### Crystals of space group Pmm2: calculated formation energy, bulk modulus, Young's modulus and volume per atom

Using UPET 0.3.1 with PET-OMat-S, formation energy, bulk modulus, Young's modulus and volume per atom were calculated for 9 crystals of space group Pmm2. The table gives the results.

```
crystal        formation energy (eV/atom)  bulk modulus (GPa)  Young's modulus (GPa)  volume per atom (Å³)
Al6Co2NiCuPt2                      -0.657              160.80                  170.4                  13.1
Ti2TaPt3Rh6                        -0.730              239.41                  350.5                  14.7
TiTaW2Si4                          -0.217              178.90                  166.1                  15.3
Nb4Zn3Ga6Si3                       -0.243              124.08                  180.9                  15.5
AgPtMo2                             0.121              214.43                  173.2                  15.8
Ta3NbSi4                           -0.297              172.68                  148.9                  16.1
Zn3Ag3Ge2                           0.082               74.46                   33.1                  17.2
Ga4SbAs2N                          -0.148               63.35                   91.2                  21.4
CaMgAsBr                           -1.078               23.39                   18.0                  33.4
```

Of all entries, CaMgAsBr has the largest volume per atom (33.4 Å³) and Al6Co2NiCuPt2 the smallest (13.1 Å³). In general, the volume per atom falls as the Young's modulus rises, with a few departures.

Not every pair fits. Nb4Zn3Ga6Si3 has 180.9 GPa for the Young's modulus and Al6Co2NiCuPt2 has 170.4 GPa, but the volume per atom of Nb4Zn3Ga6Si3 (15.5 Å³) is larger than that of Al6Co2NiCuPt2 (13.1 Å³). Averaged over the 3 crystals that contain platinum, the volume per atom is 14.5 Å³, against 19.8 Å³ for the rest. Caution: being calculated does not mean a crystal can be made. Some in this list exist only on paper.